For 9 crystals that contain germanium, mean nearest-neighbour distance and density as calculated with PET-OMat-S using UPET. Mean atomic mass comes from the formula alone.

```
crystal     structure  mean atomic mass (u)  mean nearest-neighbour distance (Å)  density (g/cm³)
SiGeSn2            Pm                  84.5                                2.550            4.850
PdPt5SiGe2       Amm2                 139.5                                2.500           14.967
Si2Ge3Sn        I-4m2                  65.5                                2.482            4.458
CoGe2       CdI2 type                  68.1                                2.415            7.552
NiGe             Pmmn                  65.7                                2.384            8.225
Ni3Si2Ge       P2_1/m                  50.8                                2.359            6.947
Co4SiGe        Pmc2_1                  56.1                                2.334            8.371
Ge3Sn3N8           Pm                  49.0                                1.909            5.476
Si4GeSnO12         C2                  27.5                                1.657            3.215
```

Mean nearest-neighbour distance is largest for SiGeSn2 (2.550 Å) and smallest for Si4GeSnO12 (1.657 Å). Mostly, a crystal with a higher mean atomic mass also has a larger mean nearest-neighbour distance. For PdPt5SiGe2 the mean atomic mass is higher than for SiGeSn2 (139.5 u, 84.5 u), but the mean nearest-neighbour distance is smaller (2.500 Å, 2.550 Å).